**Calculated change in volume per atom and maximum atomic spin moment of antimony-doped crystals**

The table lists the change in volume per atom and maximum atomic spin moment of 9 antimony-doped crystals, calculated with r2SCAN in the unnamed plane-wave code.

<table>
<tr><th>crystal</th><th>crystal structure</th><th>defect</th><th>change in volume (%)</th><th>max. spin moment of an atom (μB)</th></tr>
<tr><td>Mg2PN3</td><td>Cmc2_1</td><td>Sb-doped, cell of 48 atoms</td><td>2.822</td><td>0.177</td></tr>
<tr><td>MoBiF6</td><td>R-3</td><td>Sb-doped, cell of 32 atoms</td><td>−0.964</td><td>1.993</td></tr>
<tr><td>MnCd3Te4</td><td>Pmm2</td><td>Sb-doped, cell of 32 atoms</td><td>−0.298</td><td>4.390</td></tr>
<tr><td>Sr5TeSe4</td><td>I4/m</td><td>Sb-doped, cell of 40 atoms</td><td>1.244</td><td>0.521</td></tr>
<tr><td>ZnAlGaO4</td><td>Imma</td><td>Sb-doped, cell of 28 atoms</td><td>5.234</td><td>0.100</td></tr>
<tr><td>KNaSe</td><td>half-Heusler</td><td>Sb-doped, cell of 24 atoms</td><td>3.373</td><td>0.456</td></tr>
<tr><td>Sr4SnO6</td><td>R-3c</td><td>Sb-doped, cell of 44 atoms</td><td>0.805</td><td>0.187</td></tr>
<tr><td>LuScSi2O7</td><td>C2</td><td>Sb-doped, cell of 44 atoms</td><td>2.526</td><td>0.231</td></tr>
<tr><td>SrSiO3</td><td>C2/c</td><td>Sb-doped, cell of 30 atoms</td><td>2.411</td><td>0.284</td></tr>
</table>

Sb-doped ZnAlGaO4 has the largest change in volume per atom of all entries, 5.234 %, while Sb-doped MoBiF6 has the smallest change in volume per atom, −0.964 %. A larger maximum atomic spin moment is mostly accompanied by a smaller change in volume per atom in this table. Compared with Sb-doped Sr4SnO6, Sb-doped KNaSe has a larger maximum atomic spin moment (0.456 μB against 0.187 μB) and nevertheless a larger change in volume per atom (3.373 % against 0.805 %).